This entry collects calculated values of the mean nearest-neighbour distance, electron affinity and band gap for 12 films with (010) faces. All calculations were carried out in VASP at the PBE level.

| crystal | crystal structure | film | mean nearest-neighbour distance (Å) | electron affinity (eV) | band gap (eV) |
|---|---|---|---|---|---|
| LaBO3(010) | P2_1/m | 7.7 Å | 1.572 | 2.6 | 3.6 |
| AlB2N3(010) | Cm | 5.3 Å | 1.526 | 2.7 | 2.5 |
| MgZn2CdTe4(010) | Cm | 4.5 Å | 2.645 | 3.2 | 2.3 |
| Mg2CdHgTe4(010) | Cm | 4.7 Å | 2.763 | 3.5 | 2.1 |
| AlBN2(010) | Cm | 8.2 Å | 1.571 | 2.7 | 2.0 |
| Al2GaP3(010) | Imm2 | 17.5 Å | 2.368 | 4.3 | 1.2 |
| Ca4TeCI2(010) | C2/m | 4.2 Å | 2.618 | 2.3 | 1.0 |
| Sb4Te5Se(010) | Cm | 8.5 Å | 2.769 | 4.0 | 0.9 |
| GeSn2Te2Se(010) | P2_1/m | 4.3 Å | 2.790 | 3.8 | 0.8 |
| GaAlSb2(010) | Cm | 8.8 Å | 2.683 | 4.0 | 0.7 |
| Ge2Sn2Te3Se(010) | Cm | 8.6 Å | 2.776 | 4.0 | 0.6 |
| MgMnS2(010) | Cm | 5.5 Å | 2.393 | 4.2 | 0.3 |

A tendency can be seen for the band gap to be smaller in those crystals whose electron affinity is larger. MgZn2CdTe4(010) and Ca4TeCI2(010) illustrate that the relation is not strict: MgZn2CdTe4(010) has the larger electron affinity of the two (3.2 eV against 2.3 eV), yet the larger band gap (2.3 eV against 1.0 eV). The same departure is seen for Al2GaP3(010) relative to GeSn2Te2Se(010): with 4.3 eV against 3.8 eV, Al2GaP3(010) has the larger electron affinity, and yet its band gap (1.2 eV) is larger than that of GeSn2Te2Se(010) (0.8 eV). Of the crystals listed, 3 contain boron. Their electron affinity averages 2.7 eV, while the remaining crystals average 3.7 eV.